**Crystals of space group Pm-3m, computed density and mean nearest-neighbour distance**

For 17 crystals of space group Pm-3m, the density and mean nearest-neighbour distance were calculated with r2SCAN using GPAW. The results are collected in the following table. The mean atomic mass listed in the table is not a calculated result. It follows directly from the chemical formula.

```
crystal   density (g/cm³)  mean nearest-neighbour distance (Å)  mean atomic mass (u)
LuRh3C              11.67                               2.2371                  99.1
Si3Bi5               8.43                               3.0291                 141.1
NbO                  7.26                               2.1060                  54.5
SrCd3F8              5.80                               2.3613                  48.1
ScZn3B               5.77                               2.2579                  50.4
Y3TlP4               5.34                               2.8484                  74.4
Mg3ZnSe4             4.69                               2.7185                  56.8
Li3TlTe3             4.68                               2.9993                  86.9
Ti3AlC               4.18                               2.2584                  36.5
Mg3PbS4              4.15                               2.7335                  51.0
ScAl3N4              4.10                               2.0969                  22.7
K3AuO                3.86                               2.8252                  66.1
Al4TeS3              3.54                               2.6895                  41.5
Mg3SiO               2.65                               2.2674                  23.4
YP6                  2.54                               2.3338                  39.2
CsK3Cl4              2.35                               3.2576                  49.0
Na3ClO               2.23                               2.4243                  24.1
```

On the whole, the mean atomic mass is higher where the density is higher, though the tendency is not strict. The tendency does not hold for SrCd3F8 and K3AuO. Although the density of SrCd3F8 is higher (5.80 g/cm³, compared with 3.86 g/cm³), its mean atomic mass of 48.1 u is lower than the 66.1 u of K3AuO.

The lower density of K3AuO despite its heavier atoms is explained by its volume per atom, which is 28.4 Å³, compared with 13.8 Å³ for SrCd3F8. The density ranges from 2.23 g/cm³ for Na3ClO to 11.67 g/cm³ for LuRh3C.